### Table of minimum direct gap, electron affinity and ionisation energy for films that contain oxygen

These are my PBE+D4 results from VASP for 10 films that contain oxygen, listing the minimum direct gap, electron affinity and ionisation energy of each. For the structures I used PBE relaxations done in advance, with a different method from the one used here.

```
crystal           crystal structure                    film  minimum direct gap (eV)  electron affinity (eV)  ionisation energy (eV)
Ga2O3(100)                     C2/m                  18.2 Å                      2.0                    5.05                    7.03
ZnO(10-10)                 wurtzite                   8.5 Å                      1.0                    4.78                    5.81
SiO2(001)                         –   9 Å, O at the surface                      3.5                    4.62                    8.14
Si5Se2O8(001)                     –  9 Å, Se at the surface                      2.4                    4.06                    6.45
Al2CuAgO4(11-20)              P-6m2                   7.3 Å                      1.0                    3.62                    4.64
MgSiO3(100)                    C2/m                  12.6 Å                      4.6                    3.25                    7.70
Mg2ZnO3(010)                   Immm                   4.3 Å                      2.2                    2.81                    5.06
Al2O3(100)                     C2/m                  11.6 Å                      4.5                    2.59                    6.93
CsClO4(001)                   F-43m                  16.2 Å                      5.2                    1.81                    7.02
La2O3(0001)                   P-3m1                   6.2 Å                      3.9                    1.78                    5.62
```

In general, the minimum direct gap goes down as the electron affinity goes up. Where the electron affinity is larger, the minimum direct gap tends to be smaller. It doesn't hold for every pair. For SiO2(001) I get an electron affinity of 4.62 eV and a minimum direct gap of 3.5 eV, for Al2CuAgO4(11-20) an electron affinity of 3.62 eV and a minimum direct gap of 1.0 eV, so SiO2(001) has the larger electron affinity but its minimum direct gap is larger.